## Calculated outward shift of the neighbours, maximum shift of a host atom and maximum gap near the Fermi level of point defects in crystals that contain nitrogen

We look at 8 point defects in crystals that contain nitrogen. The table gives their outward shift of the neighbours, maximum shift of a host atom and maximum gap near the Fermi level. The values were calculated in VASP with PBE.

```
crystal     crystal structure                                                                   defect  mean outward shift of neighbours (Å)  max. shift of a host atom (Å)  max. gap near the Fermi level (eV)
Y2GaInN4                P-42m                                      In-on-Ga antisite, cell of 32 atoms                                 0.174                          0.175                               0.501
Si3N4                   I-43d                                             Si vacancy, cell of 27 atoms                                 0.135                          0.163                               3.323
AlN                         –                                      Al vacancy, sheet, cell of 31 atoms                                 0.104                          0.104                               1.762
Si2GeSn3N8                 Pm                        Ge-on-Sn antisite (site 3 of 3), cell of 28 atoms                                -0.152                          0.201                               1.128
AlGa3InN5                  Cm                               Ga vacancy (site 1 of 3), cell of 29 atoms                                 0.226                          0.269                               0.642
Si3Ge3N8                   R3                      N vacancy (next to 2 Ge and 1 Si), cell of 27 atoms                                -0.092                          0.276                               0.873
ZnAl6SnN8                  Pm                                N vacancy (site 2 of 6), cell of 31 atoms                                 0.052                          0.131                               2.207
Al2PN                      Cm  P vacancy, −2.25% biaxial strain in the (10-10) plane, cell of 31 atoms                                -0.233                          0.388                               0.221
```

The Si vacancy in Si3N4 has the largest maximum gap near the Fermi level in the table, 3.323 eV. The smallest maximum gap near the Fermi level belongs to the P vacancy in Al2PN, with 0.221 eV. The maximum gap near the Fermi level and the maximum shift of a host atom mostly move in opposite ways. A crystal with a larger maximum gap near the Fermi level usually has a smaller maximum shift of a host atom. The trend fails for the Si vacancy in Si3N4 and the Al vacancy in AlN. Their maximum gap near the Fermi level values are 3.323 eV and 1.762 eV. Their maximum shift of a host atom values are 0.163 Å and 0.104 Å. The maximum shift of a host atom of the Si vacancy in Si3N4 is larger, although its maximum gap near the Fermi level is larger.